# Maximum gap near the Fermi level and maximum shift of a host atom across point defects in crystals that contain nitrogen

Below are maximum gap near the Fermi level and maximum shift of a host atom of 10 point defects in crystals that contain nitrogen. All values come from PBEsol calculations in GPAW.

```
crystal	crystal structure	defect	max. gap near the Fermi level (eV)	max. shift of a host atom (Å)
Si3Ge3N8	R3	N vacancy (next to 2 Ge and 1 Si), cell of 27 atoms	1.0	0.3
Si5GeN8	R-3m	Ge-on-Si antisite (4-fold site), cell of 28 atoms	2.5	0.1
Si3GeSn2N8	Pm	Si-on-Sn antisite (site 2 of 2), cell of 28 atoms	2.2	0.4
Ge2N2O	Cmc2_1	O vacancy, cell of 29 atoms	2.6	0.3
B2PN	R3m	B-on-N antisite, cell of 28 atoms	0.3	0.1
BN	wurtzite	B interstitial, cell of 37 atoms	1.5	0.8
ScAlInN3	P3m1	N vacancy (next to 3 In and 3 Sc), −1.5% biaxial strain in the (0001) plane, cell of 23 atoms	1.2	0.0
SiGe5N8	I-4	Si-on-Ge antisite (site 2 of 2), cell of 28 atoms	2.1	0.1
Ge2SiN4	Cc	Si-on-Ge antisite (site 2 of 2), cell of 28 atoms	2.5	0.1
Ge3N4	P6_3/m	Ge-on-N antisite (site 2 of 2), cell of 28 atoms	0.8	0.4
```

The maximum gap near the Fermi level varies without clear regard to the maximum shift of a host atom. Separating the 7 crystals that contain germanium gives a mean maximum gap near the Fermi level of 2.0 eV for them and 1.0 eV for the rest.